For 9 point defects in crystals that contain molybdenum, the change in volume per atom and substitution energy were calculated with r2SCAN using the unnamed code, and the table gives the results.

| crystal | crystal structure | defect | change in volume (%) | substitution energy (eV) |
|---|---|---|---|---|
| Re3MoTe4S4 | R3m | Bi-doped, cell of 48 atoms | 3.998 | 3.389 |
| MoSi5C6 | Cm | P-doped, cell of 36 atoms | 2.737 | -0.341 |
| MoSiSn | P3_212 | Bi-doped, cell of 27 atoms | 1.551 | 1.942 |
| LaMo6S8 | R-3 | Cl-doped, cell of 30 atoms | 1.034 | 0.081 |
| NiMoO4 | P2/c | Fe-doped, cell of 24 atoms | 0.671 | -0.464 |
| WMoN2 | Pmc2_1 | Nb-doped, cell of 32 atoms | 0.594 | -1.256 |
| Mo3Se4 | R-3 | Te-doped, cell of 28 atoms | 0.576 | 0.542 |
| WMo2Si6 | C222 | Ga-doped, cell of 36 atoms | 0.520 | 0.104 |
| Al5Mo | R-3c | Ga-doped, cell of 48 atoms | 0.025 | 0.363 |

Bi-doped Re3MoTe4S4 has the largest change in volume per atom, 3.998 %, while Ga-doped Al5Mo has the smallest, 0.025 %. The substitution energy does not follow the change in volume per atom in any clear way here. Defect energies are for neutral defects and for atoms exchanged with the pure elements.